## Memo on gap between filled and empty levels, defect formation energy and maximum shift of a host atom of point defects in crystals that contain lead

I ran PBEsol calculations in Quantum ESPRESSO 7.5 for 20 point defects in crystals that contain lead and collected their gap between filled and empty levels, defect formation energy and maximum shift of a host atom in the table below.

| crystal | crystal structure | defect | gap between filled and empty levels (eV) | defect formation energy (eV) | max. shift of a host atom (Å) |
|---|---|---|---|---|---|
| Ba2ZrPbO6 | Fm-3m | Pb-on-Ba antisite, cell of 40 atoms | 2.335 | 4.5 | 0.01 |
| Pb2SeS | P3m1 | Se-on-S antisite, cell of 36 atoms | 1.016 | 0.0 | 0.09 |
| Si14GePb | P-42m | Cu interstitial, cell of 33 atoms | 0.000 | 1.2 | 0.13 |
| CaTi2PbO6 | P4mm | Pb-on-Ca antisite, cell of 40 atoms | 1.950 | 4.0 | 0.15 |
| Sr2PbO4 | Pbam | O vacancy (next to 1 Pb), cell of 27 atoms | 0.801 | 3.0 | 0.17 |
| Pb5TeS4 | I4/m | Te-on-S antisite, cell of 30 atoms | 0.164 | 0.5 | 0.20 |
| GePbC2 | P-4m2 | C vacancy, cell of 31 atoms | 0.000 | 0.0 | 0.22 |
| Si5PbC6 | P3m1 | Cu interstitial, cell of 37 atoms | 0.000 | 4.4 | 0.25 |
| SnPbTeS | R3m | Pb vacancy, cell of 27 atoms | 0.000 | 1.1 | 0.25 |
| PbGeO3 | cubic perovskite | Pb-on-Ge antisite, cell of 40 atoms | 0.256 | 3.4 | 0.27 |
| Pb5SeS4 | R-3m | Li interstitial, cell of 31 atoms | 0.000 | -0.3 | 0.29 |
| PbS | rock salt | Li interstitial, cell of 33 atoms | 0.000 | -0.4 | 0.31 |
| BaZr2PbO6 | Amm2 | O vacancy (3-fold site), cell of 29 atoms | 0.719 | 5.1 | 0.34 |
| Pb3SeS2 | I4/mmm | S vacancy, cell of 29 atoms | 0.227 | 2.2 | 0.39 |
| ScTaPb2O6 | Amm2 | Pb vacancy, cell of 29 atoms | 0.666 | 4.0 | 0.65 |
| SnPb4TeSe4 | R3m | Sn interstitial, cell of 31 atoms | 0.000 | 2.4 | 0.67 |
| SiPb6O8 | P6_3mc | Si interstitial, cell of 31 atoms | 0.432 | -0.1 | 0.85 |
| BaTi2PbO6 | P4mm | Pb interstitial, cell of 31 atoms | 0.000 | 7.3 | 0.98 |
| BaPbF6 | R-3m | Pb interstitial, +1.6% biaxial strain in the (0001) plane, cell of 25 atoms | 2.485 | -2.2 | 2.50 |
| SiPb2Se4 | P2_1/c | Si vacancy, cell of 27 atoms | 0.859 | 2.9 | 2.88 |

The maximum shift of a host atom ranges from 0.01 Å for the Pb-on-Ba antisite in Ba2ZrPbO6 to 2.88 Å for the Si vacancy in SiPb2Se4. Within this table, the maximum shift of a host atom does not follow the defect formation energy in either direction. All defects here are neutral. Their energies refer to atoms exchanged with the pure elements.